GPAW calculations at the HSE06@PBE level supplied the minimum direct gaps of the 8 crystals that contain germanium collected here. All geometries had first been relaxed with r2SCAN, a different method from the one used here. The mean atomic mass is not a calculated result. It follows directly from the chemical formula.

```
crystal	mean atomic mass (u)	minimum direct gap (eV)
Ge2TeS (Cm)	76.2	0.95
Si3Ge (P2/m)	39.2	1.22
Cs3AgGe4 (Pmmn)	99.6	1.75
Cd2Ge2N3Cl3 (R3)	51.8	2.19
WGeO4 (Pnna)	53.4	2.36
SiGe3O8 (C2/m)	31.2	4.29
Si2GeSnO8 (Cmm2)	31.3	4.47
SiGeO4 (F-43m)	27.5	6.30
```

Ge2TeS has the smallest minimum direct gap in the set, 0.95 eV, while that of SiGeO4 is the largest, at 6.30 eV. Crystals with a larger minimum direct gap tend to have a lower mean atomic mass. WGeO4 and Si3Ge do not fit the pattern. The minimum direct gap of WGeO4, 2.36 eV, is larger than that of Si3Ge, 1.22 eV, but its mean atomic mass is higher: 53.4 u versus 39.2 u. The 4 crystals that contain oxygen have a mean minimum direct gap of 4.35 eV, against 1.53 eV for the rest.